## Shear modulus, formation energy, elastic constant C13 and bulk modulus in crystals that contain magnesium

Calculated with PET-OMAD-S in UPET: shear modulus, formation energy, elastic constant C13 and bulk modulus of 13 crystals that contain magnesium.

| crystal | structure | shear modulus (GPa) | formation energy (eV/atom) | C13 (GPa) | bulk modulus (GPa) |
|---|---|---|---|---|---|
| Mg2AsI | R3m | 9.29 | −0.6271 | 8.50 | 24 |
| SrMg2 | P6_3/mmc | 12.63 | −0.1081 | 14.35 | 24 |
| Mg3CdTeS3 | P3m1 | 14.94 | −1.0411 | 35.60 | 50 |
| MgHgS2 | R3m | 15.23 | −0.7984 | 41.32 | 57 |
| LaY4Mg5 | P4/mmm | 18.13 | −0.1057 | 35.36 | 39 |
| MgHfSb2 | R-3m | 20.64 | −0.3731 | 56.72 | 63 |
| Ca2Mg4Bi3P | P3m1 | 24.27 | −0.6335 | 22.81 | 39 |
| LiMg2Pt | P6_3/mmc | 24.85 | −0.4820 | 40.27 | 64 |
| Mg2GePBr3 | P4/mmm | 28.60 | −0.8939 | 21.34 | 50 |
| MgPb2SeS2 | P-3m1 | 30.12 | −0.8027 | 43.99 | 58 |
| Mg4SnTe4Se | R3m | 31.30 | −0.7654 | 31.72 | 50 |
| Mg3Sn3SeS5 | P3m1 | 33.91 | −0.9099 | 49.36 | 64 |
| Mg4Si3SnN8 | R3m | 69.06 | −0.7819 | 70.05 | 143 |

Crystals with a higher bulk modulus mostly have a higher elastic constant C13 as well. Against the trend, Mg2GePBr3 has a higher bulk modulus than LaY4Mg5, 50 GPa against 39 GPa, and an elastic constant C13 that is lower, 21.34 GPa against 35.36 GPa.